Unnamed-code calculations at the r2SCAN level were carried out for 11 point defects in crystals that contain arsenic, and the resulting distance to the site's neighbours and change in volume per atom are tabulated below.

```
crystal     crystal structure                      defect  mean distance to neighbours (Å)  change in volume (%)
BaCu6As2               P4/mmm  Ge-doped, cell of 36 atoms                           2.4387                  0.13
Cu6PtAs                 Fm-3m  Hg-doped, cell of 32 atoms                           2.6703                  1.41
Al3Sb2As                 P3m1                    12.5% Te                           2.7683                  1.42
Ga2In6As7P                 Pm  Si-doped, cell of 32 atoms                           2.4106                  0.12
CuGe2As3                   Cc  Si-doped, cell of 36 atoms                           2.3965                 −0.52
Ga3Sb2As               Cmc2_1                    4.17% Si                           2.5633                  0.33
CuPtAsS2               Cmc2_1  Sb-doped, cell of 30 atoms                           2.6516                  3.54
AlIn5As6                   Cm                    16.7% Sn                           2.7512                  4.40
Al4As3P                 P-43m                    16.7% Sn                           2.5851                  3.73
In3AsP2                    Cm                    16.7% Ru                           2.3198                 −5.70
AlIn2AsP2                P3m1  Ge-doped, cell of 24 atoms                           2.5875                 −0.07
```

The largest distance to the site's neighbours in the table is found for Al3Sb2As with 12.5% Te (2.7683 Å), the smallest for In3AsP2 with 16.7% Ru (2.3198 Å). The change in volume per atom is mostly larger where the distance to the site's neighbours is larger. Against this trend, the change in volume per atom of Hg-doped Cu6PtAs (1.41 %) is smaller than that of Al4As3P with 16.7% Sn (3.73 %), even though the distance to the site's neighbours of Hg-doped Cu6PtAs (2.6703 Å) is larger than that of Al4As3P with 16.7% Sn (2.5851 Å). A mean distance to the site's neighbours of 2.6730 Å is found for the 4 crystals that contain aluminium, compared with 2.4930 Å for the remainder.